## Computed outward shift of the neighbours, maximum shift of a host atom and defect formation energy for point defects in crystals that contain nitrogen

We calculated the outward shift of the neighbours, maximum shift of a host atom and defect formation energy of 16 point defects in crystals that contain nitrogen with PBE in VASP. The table collects the results.

| crystal | crystal structure | defect | mean outward shift of neighbours (Å) | max. shift of a host atom (Å) | defect formation energy (eV) |
|---|---|---|---|---|---|
| Zr4C3N | R-3m | N-on-C antisite (site 1 of 2), cell of 32 atoms | 0.01 | 0.03 | -1.738 |
| YSc2InN4 | P2/m | Y-on-In antisite, cell of 32 atoms | 0.00 | 0.04 | -4.028 |
| ScInN2 | R-3m | Sc-on-In antisite, cell of 28 atoms | -0.05 | 0.06 | -4.380 |
| Al2GaN3 | P3m1 | Ga-on-Al antisite (site 3 of 4), cell of 48 atoms | 0.05 | 0.06 | 1.914 |
| Al3GaIn2N6 | Cm | Ga-on-Al antisite (site 3 of 3), cell of 36 atoms | 0.06 | 0.07 | 1.798 |
| AlBPN | P3m1 | N vacancy, −1% biaxial strain in the (0001) plane, cell of 35 atoms | 0.00 | 0.08 | 4.516 |
| Li4IN | R-3m | I vacancy, cell of 23 atoms | -0.07 | 0.09 | 2.959 |
| Si2GeN4 | Pm | N vacancy (site 3 of 8), cell of 27 atoms | -0.07 | 0.16 | 5.268 |
| ScAlN2 | C2/m | Al vacancy, +1% biaxial strain in the (11-20) plane, cell of 35 atoms | 0.15 | 0.16 | 7.514 |
| Al3Ga2InN6 | Cm | In-on-Ga antisite (site 2 of 2), cell of 36 atoms | 0.15 | 0.16 | 1.324 |
| WMo3N4 | P-3m1 | Mo vacancy (site 1 of 2), cell of 31 atoms | 0.03 | 0.18 | 0.659 |
| Sc3In2N5 | C2/m | Sc vacancy (site 1 of 2), cell of 29 atoms | 0.17 | 0.18 | 8.701 |
| Al3Ga3As5N | Pmm2 | Al vacancy (site 3 of 3), cell of 23 atoms | -0.15 | 0.19 | 3.474 |
| SiGe5N8 | Pm | Ge vacancy (site 3 of 5), cell of 27 atoms | -0.03 | 0.24 | 8.743 |
| Sc2AlN3 | I4/mmm | Sc vacancy, cell of 29 atoms | 0.13 | 0.35 | 8.584 |
| Ga2InN3 | P3m1 | Ga vacancy (site 4 of 4), cell of 35 atoms | 0.33 | 0.36 | 6.520 |

In general, the defect formation energy is higher for crystals whose maximum shift of a host atom is larger. The Mo vacancy in WMo3N4 runs against this tendency: its maximum shift of a host atom is larger than that of the N vacancy in AlBPN (0.18 Å vs. 0.08 Å), but its defect formation energy is lower (0.659 eV vs. 4.516 eV).

Only neutral defects are treated, and atoms are exchanged with the pure elements.